This table covers 17 point defects in crystals that contain nickel. It shows the defect formation energy and density of states near the Fermi level of each. The values were computed with PBEsol, using Quantum ESPRESSO.

| crystal | crystal structure | defect | defect formation energy (eV) | DOS within 0.4 eV of the Fermi level (states/eV per atom) |
|---|---|---|---|---|
| NiRu | R-3m | Ni vacancy, cell of 31 atoms | 2.0 | 1.387 |
| Fe3Ni | Cu3Au type | O interstitial, cell of 33 atoms | -0.4 | 1.320 |
| MnCoNi6 | P4/mmm | Ni vacancy (next to 4 Co and 8 Ni), cell of 31 atoms | 1.9 | 1.148 |
| MnFeCo3Ni3 | R-3m | Co-on-Fe antisite, cell of 32 atoms | 0.2 | 1.122 |
| CoNiCu | I4mm | Ni vacancy, cell of 26 atoms | 1.8 | 1.026 |
| FeNi2Pd | P4/mmm | Ni-on-Fe antisite, cell of 32 atoms | 0.4 | 0.926 |
| FeNiPt2 | P4/mmm | Fe-on-Pt antisite, cell of 32 atoms | 0.3 | 0.867 |
| La2InNi2 | P4/mbm | Ni vacancy, cell of 29 atoms | 0.4 | 0.738 |
| NiS2 | Pa-3 | Ni-on-S antisite, cell of 24 atoms | 0.7 | 0.738 |
| Ni3Si | P4/mmm | Ni vacancy (site 2 of 2), +2% biaxial strain in the (001) plane, cell of 31 atoms | 1.1 | 0.557 |
| Ni2P | P-62m | P-on-Ni antisite (11-fold site), cell of 27 atoms | 4.1 | 0.525 |
| NiSbSe4 | P2/m | Sb-on-Ni antisite, cell of 24 atoms | 0.8 | 0.490 |
| ZnNi | P4/mmm | Zn-on-Ni antisite, cell of 32 atoms | 0.1 | 0.381 |
| Al4Ni3Pt | P4/mmm | Al-on-Pt antisite, cell of 32 atoms | 1.7 | 0.380 |
| Co3NiSi8 | R-3m | Co-on-Si antisite (site 4 of 4), cell of 36 atoms | 1.3 | 0.349 |
| Ni3PdSi4 | Pm | Si vacancy (site 2 of 4), cell of 31 atoms | 1.8 | 0.286 |
| Be4NiSi | F-43m | Ni vacancy, cell of 23 atoms | 2.4 | 0.229 |

Of all crystals here, the P-on-Ni antisite in Ni2P has the highest defect formation energy. Its value is 4.1 eV. The lowest defect formation energy is that of the O interstitial in Fe3Ni, at -0.4 eV. The defect formation energy and the density of states near the Fermi level seem unrelated in this set. The mean defect formation energy is 0.1 eV for the 4 crystals that contain iron. It is 1.5 eV for the others.

Each defect is neutral. Its energy assumes that atoms come from or go to the pure elements.